# Calculated mean nearest-neighbour distance and surface energy of films with (100) faces that contain arsenic

For 17 films with (100) faces that contain arsenic, the mean nearest-neighbour distance and surface energy were calculated with PET-OMat-S using UPET and are given below.

\begin{tabular}{lrrrr}
\hline
crystal & crystal structure & film & mean nearest-neighbour distance (Å) & surface energy (J/m²) \\
\hline
LaFe2AsN(100) & Cmcm & 3.8 Å & 2.02 & 1.264 \\
NiAs2(100) & Pnnm & 4.7 Å & 2.27 & 1.210 \\
AlNi2As(100) & Pmn2\_1 & 5.3 Å & 2.36 & 1.384 \\
Al2GaAs2P(100) & Imm2 & 5.9 Å & 2.42 & 0.745 \\
CaCoNiAs2(100) & I-4m2 & 6.0 Å & 2.42 & 0.921 \\
TiAlPdAs(100) & Pmn2\_1 & 3.6 Å & 2.43 & 1.055 \\
AlGa2As3(100) & Imm2 & 8.1 Å & 2.47 & 0.606 \\
AlGa2SbAs2(100) & Imm2 & 4.1 Å & 2.47 & 0.447 \\
GaAlAs2(100) & C2 & 20.3 Å & 2.47 & 0.637 \\
Ga3In2As4P(100) & I-4m2 & 6.1 Å & 2.52 & 0.557 \\
ZrCuSiAs(100) & P4/nmm & 5.5 Å & 2.53 & 1.603 \\
BaCoCuAs2(100) & I-4m2 & 8.3 Å & 2.53 & 0.547 \\
BaNi2As2(100) & I4/mmm & 12.2 Å & 2.53 & 0.572 \\
Ga3Sb2As(100) & I-4m2 & 10.6 Å & 2.59 & 0.447 \\
CaPd2As2(100) & I4/mmm & 8.7 Å & 2.61 & 0.658 \\
In2SbAs(100) & Pmn2\_1 & 4.5 Å & 2.69 & 0.323 \\
BaYAs(100) & I4/mmm & 8.9 Å & 3.08 & -0.051 \\
\hline
\end{tabular}

- At the extremes of surface energy lie ZrCuSiAs(100), with 1.603 J/m², and BaYAs(100), with -0.051 J/m².
- Crystals with a larger mean nearest-neighbour distance tend to have a lower surface energy.
- Compared with AlGa2SbAs2(100), CaPd2As2(100) has a larger mean nearest-neighbour distance, 2.61 Å against 2.47 Å, and nevertheless a higher surface energy, 0.658 J/m² against 0.447 J/m².
- The 3 crystals that contain barium have a mean surface energy of 0.356 J/m², the others one of 0.847 J/m².